We begin with a table of 8 carbon-doped crystals that contain nitrogen and their gap between filled and empty levels and maximum atomic spin moment. The values come from calculations with PBEsol, carried out in VASP.

| crystal | crystal structure | defect | gap between filled and empty levels (eV) | max. spin moment of an atom (μB) |
|---|---|---|---|---|
| TiSi2Ge3N8 | Pm | C-doped, cell of 42 atoms | 0.49 | 0.305 |
| MgGeN2 | Pna2_1 | C-doped, cell of 32 atoms | 0.48 | 0.328 |
| AlB5N6 | R3 | C-doped, cell of 48 atoms | 0.28 | 0.294 |
| V3Ga3N8 | Pm | C-doped, cell of 28 atoms | 0.16 | 0.289 |
| AlBN2 | Pm | C-doped, cell of 32 atoms | 0.10 | 0.269 |
| YScAlInN4 | Cm | C-doped, cell of 32 atoms | 0.04 | 0.238 |
| YInN2 | R-3m | C-doped, cell of 28 atoms | 0.00 | 0.242 |
| LaY2N3 | P-3m1 | C-doped, cell of 24 atoms | 0.00 | 0.261 |

There is a tendency in the table for the gap between filled and empty levels to be larger where the maximum atomic spin moment is larger. An exception is C-doped LaY2N3. Its maximum atomic spin moment (0.261 μB) is larger than that of C-doped YScAlInN4 (0.238 μB), while its gap between filled and empty levels (0.00 eV) is smaller than that of C-doped YScAlInN4 (0.04 eV).